Calculated density of states near the Fermi level and maximum atomic spin moment of crystals of space group F-43m that contain cobalt

Using GPAW 26.7.0 at the PBE level, the density of states near the Fermi level and maximum atomic spin moment were computed for 13 crystals of space group F-43m that contain cobalt, and the table below reports them.

| crystal | DOS within 0.2 eV of the Fermi level (states/eV per atom) | max. spin moment of an atom (μB) |
|---|---|---|
| VFeCoSi | 0.5 | 1.093 |
| CoCu2Au | 1.5 | 1.645 |
| MnAlCoSn | 0.6 | 3.134 |
| TaNbCo4 | 1.5 | 0.308 |
| TiCrCo4 | 1.5 | 2.451 |
| Mn2CoSi | 0.7 | 2.532 |
| CoAuPtSn | 1.0 | 1.631 |
| TiAlCoMo | 1.1 | 1.409 |
| LuYCo4 | 1.1 | 1.155 |
| TiCoPtMo | 1.2 | 0.459 |
| AlCoNiRu | 1.0 | 1.131 |
| VFeCoGe | 0.5 | 1.079 |
| MnCoNi2 | 1.5 | 3.073 |

The largest maximum atomic spin moment in this set belongs to MnAlCoSn (3.134 μB), and the smallest maximum atomic spin moment belongs to TaNbCo4 (0.308 μB). In this table, density of states near the Fermi level and maximum atomic spin moment show no clear relation to each other. The 3 crystals that contain manganese have a mean maximum atomic spin moment of 2.913 μB, while the remaining crystals average 1.236 μB. Calculations of this kind do not show whether all of these crystals can be made, and some of them exist only on paper.